The table lists volume per atom and formation energy for 8 crystals of three elements. All values were calculated at the SevenNet-l3i5 level with SevenNet.

| crystal | volume per atom (Å³) | formation energy (eV/atom) |
|---|---|---|
| ZnSnAs2 (R3m) | 26.33 | −0.16 |
| NaAgSe (P4/mmm) | 24.27 | −0.56 |
| YGaSn (P-62m) | 23.74 | −0.55 |
| Tl3IrF6 (Fm-3m) | 20.24 | −1.66 |
| HfTeO5 (Pnma) | 19.26 | −1.88 |
| Ti2InC (P6_3/mmc) | 15.24 | −0.73 |
| RuPbO3 (I4/mcm) | 12.79 | −0.92 |
| ZrSi7C8 (R3m) | 11.22 | −0.16 |

We see no clear pattern between formation energy and volume per atom in this set.